### Crystals of space group Cc: longitudinal speed of sound and formation energy

Listed below are 9 crystals of space group Cc with their longitudinal speed of sound and formation energy. These are calculated values, obtained with MACE-MPA-0+D3(BJ) in MACE 0.3.16.

```json
[
  {"crystal": "In3SbP2", "longitudinal speed of sound (km/s)": 4.21, "formation energy (eV/atom)": -0.12},
  {"crystal": "ZnSnAsP", "longitudinal speed of sound (km/s)": 4.76, "formation energy (eV/atom)": -0.16},
  {"crystal": "BaBrClO6", "longitudinal speed of sound (km/s)": 3.06, "formation energy (eV/atom)": -1.05},
  {"crystal": "TiGeN2O", "longitudinal speed of sound (km/s)": 4.71, "formation energy (eV/atom)": -1.22},
  {"crystal": "ZrSiN2O", "longitudinal speed of sound (km/s)": 6.92, "formation energy (eV/atom)": -1.80},
  {"crystal": "HfSiN2O", "longitudinal speed of sound (km/s)": 5.29, "formation energy (eV/atom)": -1.93},
  {"crystal": "NbCuO3", "longitudinal speed of sound (km/s)": 6.04, "formation energy (eV/atom)": -1.94},
  {"crystal": "GaP3O9", "longitudinal speed of sound (km/s)": 6.35, "formation energy (eV/atom)": -2.30},
  {"crystal": "MgZnSiGeO6", "longitudinal speed of sound (km/s)": 5.49, "formation energy (eV/atom)": -2.40}
]
```

In the table, ZrSiN2O has the highest longitudinal speed of sound and BaBrClO6 the lowest longitudinal speed of sound, with values of 6.92 km/s and 3.06 km/s respectively. The formation energy and the longitudinal speed of sound tend to move in opposite directions: crystals with a higher formation energy mostly show a lower longitudinal speed of sound. An exception can be seen in ZrSiN2O, whose formation energy (-1.80 eV/atom) is higher than that of MgZnSiGeO6 (-2.40 eV/atom), while its longitudinal speed of sound (6.92 km/s) is higher than that of MgZnSiGeO6 (5.49 km/s). Averaged over the 3 crystals that contain silicon, the longitudinal speed of sound is 5.90 km/s. For the remaining crystals it is 4.85 km/s. Whether each of these crystals can be made is not something these calculations reveal, and a number of them exist only on paper.